The table lists distance to the site's neighbours, change in volume per atom and maximum gap near the Fermi level for 16 gallium-doped crystals. All values were calculated with r2SCAN+D3(BJ) in the unnamed code.

| crystal | crystal structure | defect | mean distance to neighbours (Å) | change in volume (%) | max. gap near the Fermi level (eV) |
|---|---|---|---|---|---|
| Ca2SiO4 | I4/mmm | Ga-doped, cell of 35 atoms | 1.924 | 3.046 | 4.999 |
| MgGeN2 | Pna2_1 | Ga-doped, cell of 32 atoms | 1.927 | 0.631 | 3.190 |
| Cd2SiGeO6 | R3 | Ga-doped, cell of 40 atoms | 1.977 | 1.566 | 2.610 |
| In2CdO4 | spinel | Ga-doped, cell of 56 atoms | 2.026 | -1.230 | 1.596 |
| Cd4Te3S | Pmm2 | Ga-doped, cell of 32 atoms | 2.727 | -0.074 | 0.923 |
| ZnCu2SiS4 | Pmn2_1 | Ga-doped, cell of 32 atoms | 2.451 | 1.230 | 0.668 |
| ZnHgS2 | P6_3mc | Ga-doped, cell of 32 atoms | 2.312 | -0.445 | 0.683 |
| Sb2Te3 | R-3m | Ga-doped, cell of 35 atoms | 2.917 | -1.246 | 0.239 |
| ZnSnAs2 | I-42d | Ga-doped, cell of 32 atoms | 2.471 | 1.102 | 0.273 |
| LaAlO3 | R-3c | Ga-doped, cell of 40 atoms | 1.949 | 1.056 | 4.484 |
| MoSe2 | P6_3/mmc | Ga-doped, cell of 24 atoms | 2.567 | 2.021 | 0.532 |
| MgSnO2 | Pm | Ga-doped, cell of 24 atoms | 1.928 | -2.739 | 1.907 |
| ZnWO4 | P2/c | Ga-doped, cell of 24 atoms | 2.012 | -1.041 | 3.287 |
| HfSn3SeS7 | R3m | Ga-doped, cell of 48 atoms | 2.511 | -1.059 | 0.875 |
| SnF4 | I4/mmm | Ga-doped, cell of 25 atoms | 1.897 | -1.341 | 4.352 |
| ScZn3AlO6 | R3m | Ga-doped, cell of 44 atoms | 1.883 | 0.581 | 2.478 |

Of all entries, Ga-doped Ca2SiO4 has the largest maximum gap near the Fermi level (4.999 eV). Ga-doped Sb2Te3 has the smallest (0.239 eV). On the whole, the distance to the site's neighbours drops as the maximum gap near the Fermi level rises. One exception involves Ga-doped LaAlO3 and Ga-doped ScZn3AlO6. Of the two, Ga-doped LaAlO3 has the larger maximum gap near the Fermi level, 4.484 eV to 2.478 eV. Its distance to the site's neighbours, at 1.949 Å, is larger than the 1.883 Å of Ga-doped ScZn3AlO6. Averaged over the 7 crystals that contain oxygen, the maximum gap near the Fermi level is 3.052 eV. The remaining crystals give 1.304 eV.